Listed below are the formation energy, mean nearest-neighbour distance and band gap of 9 crystals of space group P-3m1, as obtained from calculations at the SCAN level with VASP. The mean atomic mass given in the table is not a calculated quantity. It follows directly from the chemical formula.

| crystal | formation energy (eV/atom) | mean atomic mass (u) | mean nearest-neighbour distance (Å) | band gap (eV) |
|---|---|---|---|---|
| CsAu3Te2 | -0.492 | 163.17 | 2.8157 | 2.22 |
| CsAu3S2 | -0.615 | 131.32 | 2.5530 | 2.32 |
| TiTaC | -0.644 | 80.28 | 2.1535 | 0.00 |
| BaHfSb2O8 | -2.268 | 57.28 | 1.9630 | 3.02 |
| Zr3CN2 | -1.717 | 52.28 | 2.2937 | 0.00 |
| BaHfAs2O8 | -2.452 | 49.47 | 1.8121 | 4.46 |
| BaHfP2O8 | -3.197 | 42.15 | 1.6832 | 5.11 |
| BaHfN2O8 | -1.444 | 39.32 | 1.5423 | 3.70 |
| Li2AlRhO4 | -2.055 | 25.97 | 1.8190 | 1.89 |

The data suggest a general tendency: where the mean nearest-neighbour distance is larger, the formation energy is usually higher too. One departure from the trend concerns BaHfSb2O8 and BaHfN2O8. With 1.9630 Å against 1.5423 Å, BaHfSb2O8 has the larger mean nearest-neighbour distance, but its formation energy (-2.268 eV/atom) is lower than that of BaHfN2O8 (-1.444 eV/atom).